We calculated the Fermi velocity, volume per atom, formation energy and density for 7 crystals of space group P-6m2 using LDA in VASP, and the results are gathered in the table. With LDA, calculated volumes usually come out slightly below measurement, and densities slightly above.

| crystal | mean Fermi velocity (×10⁵ m/s) | volume per atom (Å³) | formation energy (eV/atom) | density (g/cm³) |
|---|---|---|---|---|
| Ti2SiSn | 3.9 | 16.74 | -0.4071 | 6.0 |
| Au2PdSn | 7.0 | 19.76 | -0.0089 | 13.0 |
| Au2PdPt | 6.3 | 15.60 | 0.0090 | 18.5 |
| Cu2AuSn | 9.8 | 16.70 | 0.0814 | 11.0 |
| SnPbP2 | 7.0 | 26.12 | 0.1368 | 6.2 |
| Au2PtIr | 3.1 | 15.57 | 0.2531 | 20.8 |
| ZnGeN2 | 3.6 | 12.45 | 0.4576 | 5.5 |

Within this table, the volume per atom and the density look unrelated. The density follows directly from two numbers, the mean atomic mass and the volume per atom. Their ratio, in u per Å³, times 1.6605 is the density in g/cm³. The density spans a range from 5.5 g/cm³ for ZnGeN2 up to 20.8 g/cm³ for Au2PtIr, which mark the lowest and highest values in the set.